Crystals that contain tin: density of states near the Fermi level and formation energy

I ran PBEsol calculations in the unnamed code for 12 crystals that contain tin. The table gives their density of states near the Fermi level and formation energy.

| crystal | DOS within 0.2 eV of the Fermi level (states/eV per atom) | formation energy (eV/atom) |
|---|---|---|
| GeSnPb2 (P-6m2) | 0.49 | 0.246 |
| PtSn4 (Ccce) | 0.32 | −0.336 |
| BaCdSnH2 (P3m1) | 0.04 | −0.428 |
| Ni4AgSn2Sb (I4/mmm) | 0.67 | 0.181 |
| GeSn (C2/m) | 0.45 | 0.083 |
| CoCuAgSn (Pmmm) | 0.64 | 0.124 |
| Co3Ag3Sn2 (R-3m) | 1.12 | 0.182 |
| Au2SnSbP (Amm2) | 0.32 | 0.082 |
| Ni3AuSn2 (P6/mmm) | 0.59 | −0.139 |
| Mg2PtSn (P6_3/mmc) | 0.21 | −0.577 |
| Cd3SnTe2S2 (P4/mmm) | 0.19 | −0.331 |
| Co3Au3Sn2 (R-3m) | 0.89 | 0.140 |

Crystals with a higher formation energy mostly have a higher density of states near the Fermi level as well. It is a tendency, not a strict rule. GeSnPb2 and Co3Au3Sn2 go against this. GeSnPb2 has the higher formation energy, 0.246 eV/atom against 0.140 eV/atom. Yet its density of states near the Fermi level is lower, 0.49 states/eV per atom against 0.89 states/eV per atom. Averaged over the 3 crystals that contain silver, the formation energy is 0.162 eV/atom. For the rest it is −0.140 eV/atom. Keep in mind that these calculations say nothing about whether each crystal can actually be made. A few are known only on paper.